Crystals that contain barium and their calculated mean nearest-neighbour distance and density

For 15 crystals that contain barium, the table gives the mean nearest-neighbour distance and density. These are calculated values, obtained with LDA in the unnamed plane-wave code. The mean atomic mass column is read off the formula of each crystal and was not calculated. The volumes here come from LDA, which usually makes them slightly smaller than measured. The densities are then slightly too high. It should be remembered that not all of these crystals are known to be makeable. Calculations of this kind cannot settle that, and some exist only on paper.

| crystal | mean atomic mass (u) | mean nearest-neighbour distance (Å) | density (g/cm³) |
|---|---|---|---|
| BaZrTi2O7 (Imma) | 39.7 | 1.99 | 5.6 |
| BaSrRu2O6 (Imm2) | 52.3 | 2.08 | 7.3 |
| BaTiO3 (P4mm) | 46.6 | 2.08 | 6.3 |
| BaSrTiSnO6 (Pmm2) | 48.8 | 2.09 | 6.4 |
| BaSrTi2O6 (P4/mmm) | 41.7 | 2.10 | 5.9 |
| Ba2TiMoO6 (Fm-3m) | 51.4 | 2.14 | 6.9 |
| Ba2HfTiO6 (P4/mmm) | 59.7 | 2.15 | 7.6 |
| Ba2IrO4 (I4/mmm) | 75.8 | 2.17 | 8.7 |
| BaNbO3 (cubic perovskite) | 55.6 | 2.19 | 7.0 |
| BaSrZrHfO6 (Pmmm) | 59.1 | 2.22 | 7.1 |
| BaO2 (I4_1/amd) | 56.4 | 2.30 | 4.1 |
| BaSe2 (C2/c) | 98.4 | 2.69 | 5.3 |
| Ba2Ge5Sn (Amm2) | 94.6 | 2.78 | 6.3 |
| BaGe (P6_3/mmc) | 105.0 | 3.16 | 4.0 |
| BaSn3 (P6_3/mmc) | 123.4 | 3.18 | 7.0 |

The mean nearest-neighbour distance is largest for BaSn3, at 3.18 Å, and smallest for BaZrTi2O7, at 1.99 Å. As a rule of thumb, a larger mean nearest-neighbour distance goes with a higher mean atomic mass in this table, with some exceptions. One exception: BaO2 has a larger mean nearest-neighbour distance than Ba2IrO4 (2.30 Å against 2.17 Å), while its mean atomic mass is lower (56.4 u against 75.8 u).